Films that contain oxygen compared by ionisation energy, electron affinity and minimum direct gap

For 9 films that contain oxygen the table gives ionisation energy, electron affinity and minimum direct gap. The numbers were calculated with PBEsol, run in VASP.

| crystal | crystal structure | film | ionisation energy (eV) | electron affinity (eV) | minimum direct gap (eV) |
|---|---|---|---|---|---|
| La3YO6(010) | Cm | 5.8 Å | 3.881 | 1.26 | 2.6 |
| MgZnO2(11-20) | P-6m2 | 7.0 Å | 4.845 | 3.52 | 2.3 |
| ZrO2(001) | – | 8 Å, Zr at the surface | 5.184 | 2.17 | 3.1 |
| KLaTiO4(100) | P4/nmm | 3.8 Å | 5.363 | 1.71 | 3.7 |
| ScAuO2(10-10) | P6_3/mmc | 5.6 Å | 5.386 | 3.01 | 2.4 |
| MgSiO3(001) | C2/m | 11.0 Å | 6.131 | 3.45 | 2.7 |
| ZnGeO3(11-20) | R-3 | 5.0 Å | 7.093 | 5.04 | 2.1 |
| PdAs2O6(11-20) | P-31m | 4.9 Å | 7.420 | 5.79 | 1.7 |
| HfTiO4(010) | Pc | 5.3 Å | 8.014 | 4.21 | 3.8 |

On the whole, the crystals with a higher ionisation energy are also the ones with a larger electron affinity. Take KLaTiO4(100) and MgZnO2(11-20): the ionisation energy is higher for KLaTiO4(100) (5.363 eV against 4.845 eV), but the electron affinity is smaller (1.71 eV against 3.52 eV). The largest electron affinity belongs to PdAs2O6(11-20), at 5.79 eV, and the smallest electron affinity to La3YO6(010), at 1.26 eV.